Formation energy and mean nearest-neighbour distance across crystals that contain tantalum

Below are formation energy and mean nearest-neighbour distance of 15 crystals that contain tantalum. All values come from rev-vdW-DF2 calculations in VASP.

```
crystal,structure,formation energy (eV/atom),mean nearest-neighbour distance (Å)
TaGe2AsTe5,P3m1,-0.0258,2.815
TaMoSe2S2,P2/m,-0.9170,2.476
TaSnSeS3,Pm,-0.7353,2.497
TaPtSe4,P2/m,-0.4613,2.567
Ta2NbReS8,P3m1,-1.0109,2.454
TaPtS4,P2/m,-0.7046,2.436
TaSi5Ge3C3,P3m1,0.1685,2.157
Ta3VC4,Pm-3m,-0.6165,2.203
TaMoS4,P-3m1,-1.1024,2.443
TaCuRhRu,P4mm,-0.2779,2.630
ScTaSn2O6,Pmm2,-2.5148,2.016
TaMo3Te6S2,P-6m2,-0.3935,2.653
TaAs,WC type,-0.5364,2.624
Ta5Ge3Sn3C5,P3m1,0.4582,2.232
ZrTaTe2Se2,P-6m2,-0.7176,2.765
```

The mean nearest-neighbour distance is largest for TaGe2AsTe5, at 2.815 Å, and smallest for ScTaSn2O6, at 2.016 Å. There is no evident relation between the mean nearest-neighbour distance and the formation energy among the crystals listed.